Calculated values: maximum zone-centre phonon frequency without LO shift and minimum direct gap of crystals that contain aluminium

The following 11 crystals that contain aluminium are shown with maximum zone-centre phonon frequency without LO shift and minimum direct gap. The calculations used PBEsol and were run in Quantum ESPRESSO 7.5.

```
crystal     structure  max. phonon at Γ, no LO shift (cm⁻¹)  minimum direct gap (eV)
YAlO3        P6_3/mmc                                 854.3                      3.9
AlBO3            R-3c                                1250.0                      5.9
YAlO3          I4/mcm                                 791.4                      3.6
LiAlS2            R3m                                 564.5                      1.6
Al2GaSbAs2      I-4m2                                 366.0                      0.9
Al3InO6            R3                                 702.5                      3.8
Al4As3P           R3m                                 432.0                      2.0
Cs2AlAgF6       Fm-3m                                 525.9                      3.4
AlB3P4          P-43m                                 699.7                      0.8
YAlO3            R-3c                                 762.6                      5.1
Al2BAs2P        I-4m2                                 589.6                      1.0
```

The minimum direct gap and the maximum zone-centre phonon frequency without LO shift tend to go together. A larger minimum direct gap usually comes with a higher maximum zone-centre phonon frequency without LO shift. Al4As3P and AlB3P4 go against this. The minimum direct gap of Al4As3P is larger, 2.0 eV against 0.8 eV. Yet its maximum zone-centre phonon frequency without LO shift is lower, 432.0 cm⁻¹ against 699.7 cm⁻¹. The maximum zone-centre phonon frequency without LO shift ranges from 366.0 cm⁻¹ for Al2GaSbAs2 to 1250.0 cm⁻¹ for AlBO3.